The table below lists the work function and surface energy of 8 films with (010) faces that contain oxygen, all of which were calculated with r2SCAN in VASP.

```
crystal,crystal structure,film,work function (eV),surface energy (J/m²)
IrRuO4(010),Cmmm,6.3 Å,6.10,1.52
InMoO4(010),Cmmm,10.2 Å,4.80,0.82
HfVO4(010),Cmmm,9.9 Å,5.13,0.99
HfWO4(010),Cmmm,6.9 Å,3.22,0.99
TaWO4(010),Cmmm,7.0 Å,5.27,1.38
TaNb3O8(010),Cmmm,3.5 Å,5.51,1.36
Ag3O4(010),P2_1/c,9.2 Å,6.21,1.14
Ag2PdO2(010),Immm,11.4 Å,4.82,0.94
```

The surface energy and the work function broadly rise together: crystals whose surface energy is higher usually also have a larger work function. Not all crystals follow the trend, as TaWO4(010) and Ag3O4(010) show. The surface energy is higher for TaWO4(010) (1.38 J/m² versus 1.14 J/m²), but the work function of TaWO4(010), 5.27 eV, is smaller than that of Ag3O4(010), 6.21 eV.